## Crystals that contain tantalum: longitudinal speed of sound, elastic constant C33 and formation energy

Calculations with PBEsol in Quantum ESPRESSO give the longitudinal speed of sound, elastic constant C33 and formation energy shown here. The set holds 18 crystals that contain tantalum.

| crystal | longitudinal speed of sound (km/s) | C33 (GPa) | formation energy (eV/atom) |
|---|---|---|---|
| TaVN (P3m1) | 6.26 | 458 | -0.995 |
| LiTaSe2 (P6_3/mmc) | 4.24 | 111 | -1.054 |
| NaLiTaNbO6 (R3) | 5.84 | 219 | -2.645 |
| TaNbSi (P3m1) | 4.79 | 270 | -0.059 |
| NaLiTa2O6 (R3) | 5.69 | 243 | -2.725 |
| TaNbN (P3m1) | 6.09 | 446 | -0.972 |
| TaP (I4_1md) | 5.88 | 305 | -1.030 |
| TaCo2Ag (P4/mmm) | 5.43 | 319 | 0.074 |
| TaP (WC type) | 5.90 | 449 | -1.023 |
| CaTa2O6 (P-31m) | 5.12 | 107 | -3.059 |
| TaMo (P4/nmm) | 5.22 | 376 | -0.132 |
| TaCo2Ir (P4/mmm) | 5.71 | 450 | -0.396 |
| BaTaNO2 (P4mm) | 5.61 | 141 | -2.456 |
| Hf2TaC2N (P-3m1) | 6.38 | 520 | -1.279 |
| TaSi2C3 (I-4m2) | 6.99 | 320 | 0.077 |
| Sr2ScTaO6 (P4/mmm) | 6.82 | 312 | -3.238 |
| TaCu2Ir (P4/mmm) | 4.51 | 239 | -0.045 |
| TaAs (I4_1md) | 5.17 | 258 | -0.591 |

Of all the crystals here, Hf2TaC2N has the highest elastic constant C33. Its value is 520 GPa. The lowest elastic constant C33 is that of CaTa2O6, 107 GPa. There is a tendency here. Crystals with a higher elastic constant C33 mostly show a higher longitudinal speed of sound too. TaCo2Ir goes against this. Its elastic constant C33 is higher than that of Sr2ScTaO6, 450 GPa against 312 GPa. Yet its longitudinal speed of sound is lower: 5.71 km/s against 6.82 km/s. TaCo2Ag and TaSi2C3 have nearly the same elastic constant C33, 319 GPa and 320 GPa. Their longitudinal speed of sound differs clearly: 5.43 km/s against 6.99 km/s. Split the table in two. The 5 crystals that contain oxygen average 204 GPa in elastic constant C33, the others 348 GPa. These results say nothing about whether the crystals can all be made. Some are known only on paper.